Each row of the table is one of 9 crystals that contain scandium, and the columns give its band gap, formation energy and volume per atom. The numbers were calculated in GPAW with PBE.

```json
[
  {"crystal": "Sc4Al3Cu", "structure": "Im-3m", "band gap (eV)": 0.0, "formation energy (eV/atom)": -0.40, "volume per atom (Å³)": 19.036},
  {"crystal": "Y3Sc2Al6InN12", "structure": "P31m", "band gap (eV)": 2.0, "formation energy (eV/atom)": -1.14, "volume per atom (Å³)": 13.573},
  {"crystal": "Sc2AlIn5", "structure": "I4/mmm", "band gap (eV)": 0.0, "formation energy (eV/atom)": -0.30, "volume per atom (Å³)": 22.106},
  {"crystal": "ScNi2", "structure": "cubic Laves", "band gap (eV)": 0.0, "formation energy (eV/atom)": -0.53, "volume per atom (Å³)": 13.754},
  {"crystal": "ScGeSbSe4", "structure": "I-4m2", "band gap (eV)": 0.0, "formation energy (eV/atom)": -0.67, "volume per atom (Å³)": 25.338},
  {"crystal": "La2ScAlO6", "structure": "P4/mmm", "band gap (eV)": 3.0, "formation energy (eV/atom)": -3.27, "volume per atom (Å³)": 12.335},
  {"crystal": "ScHf2V", "structure": "Pmm2", "band gap (eV)": 0.0, "formation energy (eV/atom)": 0.19, "volume per atom (Å³)": 20.734},
  {"crystal": "Lu3ScAg4", "structure": "Im-3m", "band gap (eV)": 0.0, "formation energy (eV/atom)": -0.31, "volume per atom (Å³)": 22.106},
  {"crystal": "Sc2AlGaO6", "structure": "R3", "band gap (eV)": 4.5, "formation energy (eV/atom)": -2.91, "volume per atom (Å³)": 10.582}
]
```

As a rule, the band gap is smaller where the formation energy is higher. This is a tendency, not a strict law. Compare Sc2AlGaO6 with La2ScAlO6. Although Sc2AlGaO6 has the higher formation energy (-2.91 eV/atom, against -3.27 eV/atom), its band gap of 4.5 eV is larger than the 3.0 eV of La2ScAlO6.

ScHf2V has the highest formation energy in the table, at 0.19 eV/atom. The lowest formation energy belongs to La2ScAlO6, at -3.27 eV/atom. If you separate the 5 crystals that contain aluminium from the others, their mean formation energy is -1.60 eV/atom, against -0.33 eV/atom for the remainder.

Some of the crystals listed exist only on paper. Calculations like these do not show which of them can be made.